I calculated the band gap and elastic constant C12 of 16 crystals that contain arsenic with PBE, using SIESTA, and the table lists the results. I did not calculate the mean atomic mass: it follows from the formula alone. As a rule, PBE underestimates band gaps compared with measurements. Calculations of this kind do not show whether all of these crystals can be made, and some of them exist only on paper.

```
crystal    structure  band gap (eV)  mean atomic mass (u)  C12 (GPa)
In4As3P        I-42m          0.000                    89       37.8
CaMn2AsP        P3m1          0.000                    51       44.5
FeAgAs        P4/nmm          0.000                    80       94.4
CaAuAs      P6_3/mmc          0.000                   104       82.6
Zn2AsBr         R-3m          0.000                    71       56.0
YAs        rock salt          0.000                    82       26.1
Al4Sb3As        P3m1          0.290                    69       34.5
Al3Sb2As        P3m1          0.411                    67       32.5
AlIn2AsP2       P3m1          0.514                    66       38.1
Ga3As2P        I-4m2          0.546                    65       22.0
Li3As       P6_3/mmc          0.672                    24       17.5
AlIn2AsP2      I-4m2          0.809                    66       27.8
Al2AsP         P-4m2          1.264                    40       28.9
Sr4As2O       I4/mmm          1.330                    74       19.0
Al3As2P        I-4m2          1.532                    44       26.8
NaAsF6         Fm-3m          4.376                    26        6.5
```

Of the crystals listed, FeAgAs has the highest elastic constant C12, 94.4 GPa, and NaAsF6 the lowest, 6.5 GPa. Where one crystal has a larger band gap than another, its elastic constant C12 is usually lower. The elastic constant C12 of AlIn2AsP2 (P3m1) is higher than that of YAs (38.1 GPa against 26.1 GPa), even though AlIn2AsP2 (P3m1) has the larger band gap (0.514 eV against 0.000 eV).